Results for crystals of two elements: mean nearest-neighbour distance and density

Calculations with CHGNet 0.3.0, performed in the chgnet package, provide the mean nearest-neighbour distance and density of the 11 crystals of two elements tabulated below. No calculation is involved in the mean atomic mass, which is fixed by the chemical formula.

```
crystal    structure  mean nearest-neighbour distance (Å)  density (g/cm³)  mean atomic mass (u)
CuPt            P3m1                                 2.62            15.33                   129
ZrC         P6_3/mmc                                 2.24             5.53                    52
MnNi          P4/mmm                                 2.53             7.61                    57
InCd         WC type                                 3.27             7.45                   114
HgO      zinc blende                                 2.28             9.85                   108
BeS      zinc blende                                 2.11             2.35                    21
Fe2C            Pnnm                                 1.92             7.15                    41
PdO2        I4_1/amd                                 2.01             5.86                    46
YP         rock salt                                 2.84             4.35                    60
Fe3Sn          Fm-3m                                 2.61             8.68                    72
WN          wurtzite                                 2.04            13.82                    99
```

The highest density in the table belongs to CuPt (15.33 g/cm³), whereas the lowest density is found for BeS (2.35 g/cm³). Ordering the crystals by density shows that the mean atomic mass mostly follows. Those with a higher density usually have a higher mean atomic mass. The trend does not hold for all pairs. The density of Fe2C is higher than that of YP (7.15 g/cm³ against 4.35 g/cm³), but its mean atomic mass is lower (41 u against 60 u). Since density is mean atomic mass over volume per atom, heavier atoms can be outweighed by a larger volume per atom. This is the case for YP, whose volume per atom of 22.870 Å³ exceeds the 9.579 Å³ of Fe2C, making YP the less dense of the two.